## Crystals of space group P4/mmm compared by densities of states near the Fermi level

For 8 crystals of space group P4/mmm, we calculated the densities of states near the Fermi level with WC in GPAW, and the results are listed in the table. The crystal structures were relaxed beforehand with a different method, PBE. The mean atomic mass in the table is not a calculated result. It follows directly from the chemical formula.

```
crystal,mean atomic mass (u),DOS within 0.2 eV of the Fermi level (states/eV per atom)
TiWN2,64.9,0.6
PbBi,208.1,0.5
CaMgTi2P4,35.5,0.3
CaMgZr2P4,46.3,0.3
WMoN2,77.0,0.8
K2TlAuI6,124.1,0.3
CaMgHf2P4,68.2,0.2
K2AlAuI6,106.4,0.1
```

The mean atomic mass and the density of states near the Fermi level of these crystals do not follow each other in any clear way.